I used the unnamed code with rVV10 to calculate the maximum gap near the Fermi level and change in volume per atom of 16 point defects in crystals that contain molybdenum. The table collects the results.

```
crystal    crystal structure                                                            defect  max. gap near the Fermi level (eV)  change in volume (%)
WMoTe4                 P-6m2                                         S-doped, cell of 24 atoms                                0.66                -1.644
WMo3Te8                P-6m2                                                          12.5% Sb                                0.24                -1.308
WMo3S8                  Imm2                                        Cr-doped, cell of 24 atoms                                0.54                -1.104
WMoSe4                 P-6m2                                        As-doped, cell of 24 atoms                                0.69                -0.513
MoSeS                  P-6m2                                                           12.5% P                                0.44                -0.497
MoS2                     R3m                                                          12.5% As                                0.51                -0.280
Mo4Te5S3                  Cm                                                          16.7% As                                0.26                -0.142
Mo2TeSeS2               P3m1                                                           11.1% I                                0.24                -0.097
MoTeS                    R3m                                                          14.3% As                                0.30                 0.049
MoSe2               P6_3/mmc                                        Si-doped, cell of 24 atoms                                0.32                 0.077
WMoS4                  P-6m2                                        As-doped, cell of 24 atoms                                0.38                 0.263
WMoO6                     Pm  F-doped, +3% biaxial strain in the (001) plane, cell of 32 atoms                                1.26                 0.457
WMoTeSe3                  Cm                                        Sb-doped, cell of 24 atoms                                0.75                 1.013
MoO3                    Pnma                                                            25% Gd                                0.69                 1.560
MoTe2               P6_3/mmc                                        Hf-doped, cell of 24 atoms                                0.22                 1.658
W3MoSe8                 Imm2                                        In-doped, cell of 24 atoms                                0.40                 3.543
```

The change in volume per atom of In-doped W3MoSe8, 3.543 %, is the largest in the table, and that of S-doped WMoTe4, -1.644 %, is the smallest. The maximum gap near the Fermi level and the change in volume per atom do not appear to be related in any clear way here.